The following 8 crystals that contain zirconium are shown with mean nearest-neighbour distances. The calculations used PBEsol and were run in Quantum ESPRESSO. The mean atomic mass needs no calculation. The formula alone fixes it. Whether every crystal here can be made is not shown by such calculations. Some exist only on paper.

```
crystal        structure  mean nearest-neighbour distance (Å)  mean atomic mass (u)
Zr3HfSe8            C2/c                               2.6273                 90.33
ScZrCu2               Pm                               2.6321                 65.82
ZrHfMo2N4           P2/m                               2.1977                 64.71
ZrWMo4N6            P3m1                               2.1608                 61.91
Zr2HfV2N5           R-3m                               2.1563                 53.29
Sr4ZrHfSn2O12       I4/m                               2.1683                 52.48
ZrHf2TiO8           Pmm2                               2.0214                 52.01
Zr3TiO8             Amm2                               2.0044                 37.46
```

The mean atomic mass and the mean nearest-neighbour distance tend to go together. A higher mean atomic mass usually comes with a larger mean nearest-neighbour distance. One exception is Zr3HfSe8 against ScZrCu2. Zr3HfSe8 has the higher mean atomic mass (90.33 u against 65.82 u), but its mean nearest-neighbour distance is smaller: 2.6273 Å against 2.6321 Å. ScZrCu2 has the largest mean nearest-neighbour distance in the table, 2.6321 Å. Zr3TiO8 has the smallest mean nearest-neighbour distance, 2.0044 Å.